Calculated values of the minimum direct gap and ionisation energy are reported here for 9 films with (010) faces. All calculations used HSE06@PBE as implemented in GPAW. The structures used here are those obtained from an earlier relaxation with PBE.

```
crystal          crystal structure                    film  minimum direct gap (eV)  ionisation energy (eV)
AlBN2(010)                      Cm                   5.3 Å                     3.30                     5.9
SiO2(010)                   Pna2_1                   7.1 Å                     5.48                     9.4
Si3Ge(010)                    Imm2         6.4 Å, H-capped                     1.76                     5.0
Si2Sn(010)                    Imm2         6.2 Å, H-capped                     1.71                     5.2
ZnSb(010)                     Pbca                   7.8 Å                     1.23                     4.9
AlGa2Sb2As(010)                  –  9 Å, As at the surface                     1.36                     5.0
GaInS3(010)                     Cm                   5.7 Å                     2.33                     6.8
Zn2CdSe2S(010)                  Cm                   8.1 Å                     2.67                     6.5
Al3SbAs2(010)                 Imm2                  18.8 Å                     1.77                     5.2
```

The minimum direct gap ranges from 1.23 eV for ZnSb(010) to 5.48 eV for SiO2(010). A larger minimum direct gap is, for the most part, accompanied by a higher ionisation energy. The tendency does not hold for AlBN2(010) compared with GaInS3(010). Although the minimum direct gap of AlBN2(010) is larger, 3.30 eV as opposed to 2.33 eV, its ionisation energy of 5.9 eV is lower than the 6.8 eV of GaInS3(010). Of the crystals listed, 3 contain antimony. Their mean minimum direct gap is 1.45 eV, while that of the others is 2.88 eV.